## Lattice parameter c and mean nearest-neighbour distance of crystals of space group Ccce

So we have 9 crystals of space group Ccce. For each, the table shows the lattice parameter c and mean nearest-neighbour distance, calculated with LDA. The code was VASP.

```
crystal  c (Å)  mean nearest-neighbour distance (Å)
PtSi4     5.54                               2.4365
Al4Pt     5.43                               2.5165
Cd4Pt     6.02                               2.6999
PdSn4     6.31                               2.7641
PtSn4     6.34                               2.7719
PtSb4     6.41                               2.7920
AuSn4     6.39                               2.8377
PtPb4     6.62                               2.8526
InSn4     6.79                               2.9548
```

The mean nearest-neighbour distance runs from 2.4365 Å for PtSi4 up to 2.9548 Å for InSn4. Now compare the lattice parameter c with the mean nearest-neighbour distance. A larger lattice parameter c mostly comes with a larger mean nearest-neighbour distance. Here's an exception. The lattice parameter c of PtSi4, 5.54 Å, is larger than the 5.43 Å of Al4Pt. Even so, the mean nearest-neighbour distance of PtSi4 is smaller: 2.4365 Å, where Al4Pt has 2.5165 Å.